Table of band gaps: crystals of three elements

Calculated with mBJ in VASP, the band gaps of 10 crystals of three elements are collected in the table below. Structures come from a prior relaxation with r2SCAN. The mean atomic mass is not a calculated result but follows from the formula.

```
crystal             band gap (eV)  mean atomic mass (u)
TiSi3O8 (Immm)               3.18                    22
Sc2Ti2O7 (Fd-3m)             3.50                    27
Al2AsP (P3m1)                2.30                    40
SrCu2O2 (I4_1/amd)           2.15                    49
LuAlO3 (Imma)                6.64                    50
W3MoO12 (Cm)                 2.11                    52
AlIn5N6 (P-4m2)              0.95                    57
PbTiO3 (P4mm)                2.33                    61
K3AuO (Pm-3m)                1.73                    66
Ru4SiGe3 (R3)                0.17                    81
```

At 6.64 eV, the band gap of LuAlO3 is the largest in the set, and at 0.17 eV, that of Ru4SiGe3 is the smallest. Where the band gap is larger, the mean atomic mass is usually lower. The tendency fails for LuAlO3 and TiSi3O8. Although LuAlO3 has the larger band gap, 6.64 eV against 3.18 eV, its mean atomic mass of 50 u is higher than the 22 u of TiSi3O8. The 7 crystals that contain oxygen have a mean band gap of 3.09 eV, the others one of 1.14 eV.